### Table of electron affinity and minimum direct gap for films with (100) faces

Below are the electron affinity and minimum direct gap of 7 films with (100) faces, all calculated with PBE in GPAW. For the geometries, I used structures relaxed with PBEsol.

<table>
<tr><th>crystal</th><th>crystal structure</th><th>film</th><th>electron affinity (eV)</th><th>minimum direct gap (eV)</th></tr>
<tr><td>Al4GaP5(100)</td><td>I-4</td><td>8.6 Å</td><td>4.8</td><td>0.982</td></tr>
<tr><td>ZrSiO4(100)</td><td>I-4m2</td><td>7.4 Å</td><td>2.6</td><td>3.499</td></tr>
<tr><td>Te8S(100)</td><td>C2</td><td>14.7 Å</td><td>4.0</td><td>0.526</td></tr>
<tr><td>LaTaSi2O8(100)</td><td>I-4m2</td><td>10.3 Å</td><td>3.8</td><td>3.163</td></tr>
<tr><td>Cd4HgTe5(100)</td><td>Imm2</td><td>9.2 Å</td><td>3.8</td><td>1.334</td></tr>
<tr><td>MgCdSe2(100)</td><td>Pmn2_1</td><td>8.5 Å</td><td>3.9</td><td>2.062</td></tr>
<tr><td>ZrO2(100)</td><td>P4_2/nmc</td><td>3.6 Å</td><td>2.8</td><td>3.490</td></tr>
</table>

Of all the crystals here, Al4GaP5(100) has the largest electron affinity (4.8 eV) and ZrSiO4(100) the smallest (2.6 eV). Where the minimum direct gap is larger, the electron affinity tends to be smaller.

Compare Al4GaP5(100) with Te8S(100). The minimum direct gap of Al4GaP5(100) is larger (0.982 eV against 0.526 eV), and still its electron affinity of 4.8 eV is larger than that of Te8S(100), which is 4.0 eV. Taking the 3 crystals that contain oxygen, the mean electron affinity is 3.1 eV, against 4.1 eV for the rest.